For 8 selenium-doped crystals that contain nitrogen, the gap between filled and empty levels, change in volume per atom and distance to the site's neighbours were calculated with r2SCAN+rVV10 using the unnamed plane-wave code, and the table gives the results.

```
crystal  crystal structure                      defect  gap between filled and empty levels (eV)  change in volume (%)  mean distance to neighbours (Å)
CuPN2                I-42d  Se-doped, cell of 40 atoms                                      0.28                 4.857                            2.198
ZnCN2                I-42d  Se-doped, cell of 32 atoms                                      1.25                 5.107                            1.918
SiN2                  Pa-3  Se-doped, cell of 48 atoms                                      2.50                 2.627                            2.067
ZnGaNO              Pca2_1  Se-doped, cell of 32 atoms                                      0.00                 5.592                            2.369
Ge3N4               P6_3/m  Se-doped, cell of 42 atoms                                      1.62                 0.612                            1.984
GaN            zinc blende  Se-doped, cell of 32 atoms                                      0.85                 2.438                            2.204
Sc2AlN3             P4/mmm  Se-doped, cell of 48 atoms                                      0.00                 5.293                            2.448
Y2C3N6                C2/m  Se-doped, cell of 33 atoms                                      1.06                 5.027                            1.790
```

Of all entries, Se-doped Sc2AlN3 reaches the largest distance to the site's neighbours (2.448 Å) and Se-doped Y2C3N6 the smallest (1.790 Å). As the gap between filled and empty levels increases, the distance to the site's neighbours mostly decreases. Se-doped SiN2 and Se-doped Y2C3N6 run against this tendency: Se-doped SiN2 has the larger gap between filled and empty levels (2.50 eV against 1.06 eV), yet its distance to the site's neighbours is larger, 2.067 Å against 1.790 Å.